Longitudinal speed of sound, elastic constant C11 and density for crystals of three elements

I calculated the longitudinal speed of sound, elastic constant C11 and density of 12 crystals of three elements with PET-OMAD-S, using UPET 0.3.1, and put the results in the table below. I didn't compute the mean atomic mass. It is simply worked out from the formula.

```
crystal	structure	longitudinal speed of sound (km/s)	mean atomic mass (u)	C11 (GPa)	density (g/cm³)
MgHg2N2	P-3m1	3.9	91	156	10.8
HfNi2Si2	I4/mmm	5.5	70	242	8.8
ZrRuSb	half-Heusler	4.4	105	180	8.5
ScNi2Sn	Heusler	5.1	70	177	7.9
Y4HfN5	I4/m	7.2	60	392	7.4
MgHfAs2	R-3m	4.3	88	140	7.3
SnPb2S3	P-3m1	3.5	105	87	7.0
MgHgTe2	I-42d	2.9	120	43	5.9
MgPbAs2	P3m1	3.3	95	66	5.5
GaAl3As4	P-43m	5.3	56	99	4.1
ScAlO3	R3c	8.8	24	372	4.1
CaCN2	R-3m	6.3	20	98	2.3
```

As a rough trend, the entries with a higher mean atomic mass have a lower longitudinal speed of sound. One case that doesn't fit is ZrRuSb compared with MgHg2N2. The mean atomic mass of ZrRuSb is 105 u and that of MgHg2N2 is 91 u, but the longitudinal speed of sound of ZrRuSb (4.4 km/s) is higher than the 3.9 km/s of MgHg2N2. The longitudinal speed of sound ranges from 2.9 km/s for MgHgTe2 up to 8.8 km/s for ScAlO3.